# Calculated mean nearest-neighbour distance and density of crystals that contain platinum

The table below gives mean nearest-neighbour distance and density for 9 crystals that contain platinum, calculated with PBE using SIESTA. No calculation went into the mean atomic mass. It is derived from the formula of each crystal.

| crystal | mean nearest-neighbour distance (Å) | mean atomic mass (u) | density (g/cm³) |
|---|---|---|---|
| NiPtSi2 (Pm) | 2.3590 | 77.5 | 9.2 |
| PtRuSiGe (Pm) | 2.4777 | 99.2 | 10.8 |
| PdPt5SiGe2 (Pm) | 2.5123 | 139.5 | 14.8 |
| Pt3Ge (C2/m) | 2.5404 | 164.5 | 17.3 |
| Li2NiAg4Pt (R-3m) | 2.6544 | 87.4 | 9.4 |
| Al3CuAg3Pt (P4mm) | 2.6902 | 82.9 | 8.7 |
| CaPt5 (P6/mmm) | 2.7649 | 169.2 | 15.2 |
| BaPt5 (P6/mmm) | 2.8074 | 185.5 | 15.5 |
| Pt3Sn (Cu3Au type) | 2.8813 | 176.0 | 17.3 |

As a rule, the mean nearest-neighbour distance is larger where the mean atomic mass is higher. This is a tendency, not a strict law. Compare PdPt5SiGe2 with Al3CuAg3Pt. Although PdPt5SiGe2 has the higher mean atomic mass (139.5 u, against 82.9 u), its mean nearest-neighbour distance of 2.5123 Å is smaller than the 2.6902 Å of Al3CuAg3Pt. Of the crystals listed, Pt3Sn has the largest mean nearest-neighbour distance (2.8813 Å) and NiPtSi2 the smallest (2.3590 Å).